Here we have 9 crystals that contain selenium. For each one, the Fermi velocity and density of states near the Fermi level were calculated with WC in SIESTA.

```
crystal           mean Fermi velocity (×10⁵ m/s)  DOS within 0.2 eV of the Fermi level (states/eV per atom)
InSe (rock salt)                             8.4                                                       0.50
HgAsSe2 (R-3m)                               7.7                                                       0.45
HgSbSe2 (R-3m)                               7.3                                                       0.48
Hg2SeS (R-3m)                                5.2                                                       0.43
Cd2TeSe (P4/mmm)                             4.6                                                       0.31
ZnSe (rock salt)                             4.4                                                       0.31
NiSe (NiAs type)                             4.0                                                       0.67
CoSe (NiAs type)                             3.0                                                       1.04
GaCuSeO (R3m)                                3.0                                                       0.42
```

Sorting by density of states near the Fermi level does not sort the Fermi velocity. The two look unrelated in this set of crystals.